# Table of linear thermal expansion coefficient at 300 K and elastic constant C12 for crystals that contain aluminium

r2SCAN calculations in VASP 6.6.1 supply the linear thermal expansion coefficient at 300 K and elastic constant C12 for the 10 crystals that contain aluminium of this table.

| crystal | structure | linear thermal expansion at 300 K (×10⁻⁶/K) | C12 (GPa) |
|---|---|---|---|
| Al2SbAs | R3m | 4.99 | 38 |
| Sc3AlO | Pm-3m | 10.27 | 67 |
| Al2Cu | I4/mcm | 14.40 | 86 |
| Al2Pd | antifluorite | 9.53 | 100 |
| AlB2 | P6/mmm | 9.48 | 103 |
| Al6AsN5 | P31m | 3.70 | 116 |
| V2Al | I4/mmm | 6.59 | 143 |
| AlGaCo2 | Heusler | 9.63 | 156 |
| Al2O3 | R-3c | 5.20 | 163 |
| AlGaRu2 | Heusler | 8.61 | 168 |

The linear thermal expansion coefficient at 300 K ranges from 3.70 ×10⁻⁶/K for Al6AsN5 to 14.40 ×10⁻⁶/K for Al2Cu. Sorting the table by linear thermal expansion coefficient at 300 K leaves the elastic constant C12 without a clear pattern. The linear thermal expansion coefficient at 300 K hardly separates Al2Pd from AlGaCo2 (9.53 ×10⁻⁶/K against 9.63 ×10⁻⁶/K), while the elastic constant C12 does (100 GPa against 156 GPa).